Computed mean nearest-neighbour distance, minimum optical phonon frequency and maximum zone-centre phonon frequency without LO shift for a set of crystals of three elements

Here we look at 14 crystals of three elements. Their mean nearest-neighbour distance, minimum optical phonon frequency and maximum zone-centre phonon frequency without LO shift, as listed below, are results of calculations with LDA, performed in SIESTA. We should point out that the mean atomic mass is simply obtained from the formula and was not calculated.

| crystal | structure | mean nearest-neighbour distance (Å) | min. optical phonon at Γ (cm⁻¹) | max. phonon at Γ, no LO shift (cm⁻¹) | mean atomic mass (u) |
|---|---|---|---|---|---|
| CdCuSb | half-Heusler | 2.68 | 130 | 174.42 | 99.2 |
| ZrWC2 | P4/mmm | 2.22 | 169 | 716.31 | 74.8 |
| Ta2RuW | P4/mmm | 2.73 | 101 | 214.17 | 161.7 |
| Pb2SeO | P-4m2 | 2.74 | -163 | 175.14 | 127.3 |
| LiNbO2 | P6_3/mmc | 2.09 | 78 | 721.16 | 33.0 |
| AgNbO3 | cubic perovskite | 2.13 | -149 | 547.84 | 49.8 |
| MgCdS2 | P3m1 | 2.45 | 55 | 342.34 | 50.2 |
| Al2GaAs3 | Imm2 | 2.45 | 82 | 365.16 | 58.1 |
| SiPbO3 | cubic perovskite | 2.00 | 158 | 580.78 | 56.7 |
| TiWO5 | Amm2 | 1.87 | -266 | 878.10 | 44.5 |
| HfSeS | P2_1/m | 2.54 | 59 | 318.86 | 96.5 |
| NaLi2Pb | Heusler | 2.96 | 141 | 300.86 | 61.0 |
| MnIrS4 | P2_1/c | 2.22 | 150 | 463.18 | 62.6 |
| WMo3Te8 | Pmm2 | 2.72 | 30 | 289.79 | 124.4 |

There is a general tendency for the mean nearest-neighbour distance to be smaller where the maximum zone-centre phonon frequency without LO shift is higher. The tendency does not hold for every pair. Compare NaLi2Pb and CdCuSb: NaLi2Pb has the higher maximum zone-centre phonon frequency without LO shift (300.86 cm⁻¹ against 174.42 cm⁻¹), while its mean nearest-neighbour distance is larger (2.96 Å against 2.68 Å). The mean nearest-neighbour distance ranges from 1.87 Å for TiWO5 to 2.96 Å for NaLi2Pb.

Beginners should take care when reading the phonon frequencies in this table. A negative entry does not describe an ordinary vibration but stands for an imaginary frequency, which means that the structure is not stable in the form given.